Calculations with PET-OMat-S in UPET 0.3.1 give the Young's modulus, Debye temperature and Poisson's ratio of the 13 crystals that contain selenium collected in the table. Calculations of this kind do not show whether all of these crystals can actually be made, and some of them exist only on paper.

```
crystal	structure	Young's modulus (GPa)	elastic Debye temperature (K)	Poisson's ratio
V2PSe	P-6m2	224.53	526	0.23
Mg2MnSe3	Immm	97.21	352	0.25
Mg5SeS4	Cm	49.05	328	0.34
MgZn3Se4	P3m1	61.26	260	0.30
SnSe	rock salt	58.14	214	0.29
MnNiTeSe	P3m1	51.13	203	0.39
MgCd5Se4S2	P3m1	43.12	202	0.35
MgAg2SiSe4	I-42m	40.20	201	0.36
Ga4TeSeS2	Pm	34.65	196	0.31
Mg5CdTe5Se	P31m	34.56	188	0.34
Pb3TeSeS	P3m1	54.90	176	0.28
GaAgHg2Se3S	Cm	43.04	175	0.35
Pb4Te3Se	P4/mmm	46.73	156	0.28
```

On the whole, the Debye temperature is higher where the Young's modulus is higher, though the tendency is not without exceptions. An exception is Pb3TeSeS: its Young's modulus is higher than that of MgCd5Se4S2 (54.90 GPa against 43.12 GPa), yet its Debye temperature is lower (176 K against 202 K). Pb4Te3Se and Ga4TeSeS2 also run against the tendency. Although the Young's modulus of Pb4Te3Se is higher (46.73 GPa, compared with 34.65 GPa for Ga4TeSeS2), its Debye temperature is lower, at 156 K as opposed to 196 K. The 5 crystals that contain tellurium have a mean Debye temperature of 184 K, the others one of 282 K. The highest Debye temperature in the table belongs to V2PSe, at 526 K, and the lowest to Pb4Te3Se, at 156 K.